# Point defects in crystals that contain indium: outward shift of the neighbours and defect formation energy

Table entries give the outward shift of the neighbours and defect formation energy for 10 point defects in crystals that contain indium. These values come from PET-OMat-S+D3(BJ) calculations carried out in UPET.

```json
[
  {"crystal": "In2SeS", "crystal structure": "R3m", "defect": "In vacancy (next to 1 In and 3 Se), cell of 27 atoms", "mean outward shift of neighbours (Å)": -0.81, "defect formation energy (eV)": 2.023},
  {"crystal": "LiInSe2", "crystal structure": "Pna2_1", "defect": "In vacancy, cell of 31 atoms", "mean outward shift of neighbours (Å)": -0.53, "defect formation energy (eV)": 4.108},
  {"crystal": "Ga3InSe4", "crystal structure": "P3m1", "defect": "Ga vacancy (site 3 of 3), cell of 31 atoms", "mean outward shift of neighbours (Å)": -0.44, "defect formation energy (eV)": 2.326},
  {"crystal": "In4TeSe2S", "crystal structure": "R3m", "defect": "Se-on-Te antisite, cell of 32 atoms", "mean outward shift of neighbours (Å)": -0.05, "defect formation energy (eV)": -0.565},
  {"crystal": "Al5InN6", "crystal structure": "P3m1", "defect": "N vacancy (site 3 of 6), cell of 47 atoms", "mean outward shift of neighbours (Å)": 0.01, "defect formation energy (eV)": 4.565},
  {"crystal": "AlIn3SbP3", "crystal structure": "Amm2", "defect": "In-on-Sb antisite, cell of 32 atoms", "mean outward shift of neighbours (Å)": 0.02, "defect formation energy (eV)": 1.919},
  {"crystal": "InAlN2", "crystal structure": "P3m1", "defect": "N vacancy (next to 3 Al and 1 In), cell of 35 atoms", "mean outward shift of neighbours (Å)": 0.06, "defect formation energy (eV)": 3.340},
  {"crystal": "GaInAg2Se4", "crystal structure": "I-4", "defect": "In-on-Ag antisite (site 2 of 2), cell of 32 atoms", "mean outward shift of neighbours (Å)": 0.10, "defect formation energy (eV)": 0.522},
  {"crystal": "AlGa2In3As3P3", "crystal structure": "P31m", "defect": "In-on-P antisite, cell of 36 atoms", "mean outward shift of neighbours (Å)": 0.17, "defect formation energy (eV)": 2.257},
  {"crystal": "Al2GaInO6", "crystal structure": "R3", "defect": "Al vacancy (site 2 of 2), cell of 39 atoms", "mean outward shift of neighbours (Å)": 0.25, "defect formation energy (eV)": 11.560}
]
```

The defect formation energy does not follow the outward shift of the neighbours in any evident way.